**Volume per atom and density in a set of crystals of three elements**

This table collects PBE results for the volume per atom and density of 8 crystals of three elements. I performed the calculations with the unnamed plane-wave code. Note on the mass column: these values follow from the formulas and were not computed.

| crystal | volume per atom (Å³) | mean atomic mass (u) | density (g/cm³) |
|---|---|---|---|
| Sc2SnSe5 (P-3m1) | 28.4 | 75.43 | 4.4 |
| AlTlCl3 (R-3c) | 26.3 | 67.54 | 4.3 |
| GaIn2P3 (P1) | 24.5 | 65.38 | 4.4 |
| InBAs2 (P-4m2) | 20.9 | 68.87 | 5.5 |
| EuFe4As12 (Im-3) | 17.2 | 74.96 | 7.2 |
| Cu5Au2Ir3 (P1) | 14.1 | 128.83 | 15.2 |
| MgZn3O4 (Pm-3m) | 10.0 | 35.56 | 5.9 |
| PdRu2B4 (Immm) | 9.6 | 50.26 | 8.7 |

I observe a tendency for the volume per atom to decrease as the density increases, with some exceptions. An exception is found for Sc2SnSe5 and AlTlCl3: the density of Sc2SnSe5 is higher (4.4 g/cm³ against 4.3 g/cm³), yet its volume per atom is larger (28.4 Å³ against 26.3 Å³). The atoms of Sc2SnSe5 are heavier on average than those of AlTlCl3 (75.43 u against 67.54 u). Because density is the mean atomic mass divided by the volume per atom, this is why Sc2SnSe5 is denser, in spite of its larger volume per atom. In terms of volume per atom, Sc2SnSe5 (28.4 Å³) and PdRu2B4 (9.6 Å³) mark the two ends of the set.